Using PBE+D3(BJ) in GPAW 26.7.0, we calculated the substitution energy and maximum atomic spin moment of 8 selenium-doped crystals, and the results are listed below.

```
crystal    crystal structure                                                                defect  substitution energy (eV)  max. spin moment of an atom (μB)
ZrNCl                   R-3m                                            Se-doped, cell of 24 atoms                       2.9                             0.213
MgBr2              CdI2 type  Se-doped, −0.5% biaxial strain in the (0001) plane, cell of 27 atoms                       2.8                             0.322
HfCl4                   P2/c                                            Se-doped, cell of 30 atoms                       2.8                             0.352
CdI2                  P6_3mc                                            Se-doped, cell of 24 atoms                       2.0                             0.189
CdHgI2Br2              P-4m2                                            Se-doped, cell of 24 atoms                       1.9                             0.342
MgCdI2Br2               Pmm2                                            Se-doped, cell of 24 atoms                       1.9                             0.347
VPBr                  P6_3mc                                            Se-doped, cell of 24 atoms                       0.2                             0.490
VWTe2S2                P-6m2                                            Se-doped, cell of 24 atoms                      −0.8                             0.696
```

At the top end of the substitution energy range sits Se-doped ZrNCl with 2.9 eV, and at the bottom end sits Se-doped VWTe2S2 with −0.8 eV. Crystals with a higher substitution energy tend to have a smaller maximum atomic spin moment, though there are exceptions. Exceptions exist. Take Se-doped HfCl4: its substitution energy, 2.8 eV, is higher than that of Se-doped CdHgI2Br2, 1.9 eV. Yet its maximum atomic spin moment, 0.352 μB, is larger than that of Se-doped CdHgI2Br2, 0.342 μB. These are neutral defects, and each energy assumes atoms are exchanged with the pure elements.